## Refractive index, birefringence and band gap of crystals of three elements

The refractive index, birefringence and band gap shown below for 8 crystals of three elements were calculated with LDA, with every run done in Quantum ESPRESSO. The structures were not relaxed with the method used for these calculations. They come from an earlier relaxation with PBE+D3(BJ).

| crystal | long-wavelength refractive index | birefringence, extraordinary less ordinary index | band gap (eV) |
|---|---|---|---|
| LiHO (P4/nmm) | 1.56 | −0.046 | 4.1 |
| CaH2O2 (P-3m1) | 1.67 | −0.073 | 4.1 |
| SrHCl (P4/nmm) | 1.93 | 0.000 | 3.7 |
| SrHBr (P4/nmm) | 2.03 | 0.015 | 3.4 |
| SrHI (P4/nmm) | 2.16 | 0.026 | 2.8 |
| BiBrO (P4/nmm) | 2.64 | −0.388 | 2.0 |
| ZrNCl (R-3m) | 2.40 | −0.461 | 1.7 |
| CdH2O2 (P-3m1) | 1.93 | −0.227 | 1.5 |

At the two ends of the refractive index range stand BiBrO, at the top with 2.64, and LiHO, at the bottom with 1.56. In this set, a higher refractive index generally comes with a smaller band gap, although the relation is not strict.

Compare SrHI and CdH2O2. The refractive index of SrHI (2.16) is higher than that of CdH2O2 (1.93), but the band gap of SrHI (2.8 eV) is larger than that of CdH2O2 (1.5 eV). The refractive index climbs without a break along SrHCl 1.93, SrHBr 2.03, SrHI 2.16, where one element is replaced by the one below it in the periodic table.